Calculated maximum gap near the Fermi level and defect formation energy for point defects in crystals that contain thallium

For 9 point defects in crystals that contain thallium we calculated the maximum gap near the Fermi level and defect formation energy with PBEsol in GPAW, and the table collects those values.

<table>
<tr><th>crystal</th><th>crystal structure</th><th>defect</th><th>max. gap near the Fermi level (eV)</th><th>defect formation energy (eV)</th></tr>
<tr><td>ZnTl2GeSe4</td><td>I-42m</td><td>Ge vacancy, cell of 31 atoms</td><td>0.250</td><td>4.11</td></tr>
<tr><td>LaTlSe2</td><td>R-3m</td><td>Se-on-Tl antisite, cell of 28 atoms</td><td>0.996</td><td>3.11</td></tr>
<tr><td>CsTlICl</td><td>P4mm</td><td>I vacancy, cell of 31 atoms</td><td>1.770</td><td>2.97</td></tr>
<tr><td>TlBiTeSe</td><td>R3m</td><td>Bi vacancy, cell of 27 atoms</td><td>0.445</td><td>2.57</td></tr>
<tr><td>Ga2Tl2Te3Se</td><td>Fmm2</td><td>Te vacancy (site 2 of 2), cell of 31 atoms</td><td>0.208</td><td>1.88</td></tr>
<tr><td>Tl3SbS3</td><td>R3m</td><td>S-on-Sb antisite, cell of 28 atoms</td><td>0.766</td><td>1.79</td></tr>
<tr><td>RbTlTe</td><td>Pnma</td><td>Tl-on-Rb antisite, cell of 24 atoms</td><td>1.114</td><td>1.45</td></tr>
<tr><td>InTlSe2</td><td>I4/mcm</td><td>Tl-on-In antisite, cell of 32 atoms</td><td>0.291</td><td>0.95</td></tr>
<tr><td>InTlS2</td><td>R-3m</td><td>Tl vacancy, cell of 27 atoms</td><td>0.624</td><td>0.92</td></tr>
</table>

Among these crystals, the I vacancy in CsTlICl has the largest maximum gap near the Fermi level, 1.770 eV, while the Te vacancy in Ga2Tl2Te3Se has the smallest, 0.208 eV. Knowing the maximum gap near the Fermi level of a crystal in this table doesn't really tell you much about its defect formation energy. So the defects are taken as neutral, and each energy refers to atoms being exchanged with the pure elements.